## Band gaps in crystals with the rutile structure

For this comparison I took 10 crystals with the rutile structure and calculated their band gaps with HSE06@PBE, using GPAW. The geometries were relaxed beforehand, using r2SCAN. I include the mean atomic mass for reference. It depends only on the formula.

| crystal | band gap (eV) | mean atomic mass (u) |
|---|---|---|
| ZnF2 | 6.093 | 34.46 |
| HfO2 | 5.821 | 70.16 |
| CaBr2 | 5.686 | 66.63 |
| SrBr2 | 5.557 | 82.48 |
| CaI2 | 4.585 | 97.96 |
| CaH2 | 4.119 | 14.03 |
| PbCl2 | 3.862 | 92.70 |
| CdCl2 | 3.772 | 61.10 |
| SnBr2 | 2.129 | 92.84 |
| CO2 | 2.101 | 14.67 |

Knowing the band gap of a crystal in this table does not help much in guessing its mean atomic mass.